The following table holds electron affinity, ionisation energy and band gap of 11 films that contain silicon, as computed with PBE+D3 in GPAW. Before these calculations, another method, PBEsol, relaxes the crystal structures.

\begin{tabular}{lrrrrr}
\hline
crystal & crystal structure & film & electron affinity (eV) & ionisation energy (eV) & band gap (eV) \\
\hline
SrAl2Si2(11-20) & P-3m1 & 8.4 Å & 3.209 & 3.7 & 0.44 \\
Si5C(100) & I-4m2 & 5.3 Å, H-capped & 3.706 & 4.1 & 0.37 \\
SnGeSiC(11-20) & P3m1 & 3.7 Å & 3.936 & 4.7 & 0.76 \\
ZnSiN2(11-20) & P3m1 & 9.1 Å & 3.995 & 5.1 & 1.12 \\
BeSiP2(11-20) & R3m & 10.8 Å & 4.924 & 5.1 & 0.19 \\
MgSiAs2(110) & I-42d & 12.6 Å & 4.265 & 5.2 & 0.97 \\
SiC(11-20) & wurtzite & 4.6 Å, H-capped & 1.851 & 5.5 & 3.65 \\
Si3N4(0001) & P6\_3/m & 7.3 Å & 3.729 & 5.6 & 1.84 \\
SnSiO4(100) & Pmn2\_1 & 8.9 Å & 5.793 & 6.4 & 0.58 \\
Si2N2O(110) & Cmc2\_1 & 9.4 Å & 3.012 & 6.7 & 3.67 \\
SiO2(0001) & P3\_221 & 7.3 Å & 4.786 & 8.5 & 3.69 \\
\hline
\end{tabular}

SiO2(0001) has the highest ionisation energy in the table, at 8.5 eV, and SrAl2Si2(11-20) the lowest, at 3.7 eV. The table shows the band gap mostly following the ionisation energy: higher ionisation energy, larger band gap. SnSiO4(100) and ZnSiN2(11-20) do not fit the tendency. With the higher ionisation energy (6.4 eV against 5.1 eV), SnSiO4(100) still has the smaller band gap (0.58 eV against 1.12 eV). The comparison of BeSiP2(11-20) with SrAl2Si2(11-20) yields a further exception. Here BeSiP2(11-20) shows the higher ionisation energy, 5.1 eV against 3.7 eV for SrAl2Si2(11-20), and still its band gap is smaller, namely 0.19 eV rather than 0.44 eV. SiC(11-20) and Si3N4(0001) have nearly the same ionisation energy (5.5 eV and 5.6 eV), but their band gap differs clearly: 3.65 eV against 1.84 eV. Among these crystals, 3 contain oxygen. Their ionisation energy averages 7.2 eV, while the rest average 4.9 eV.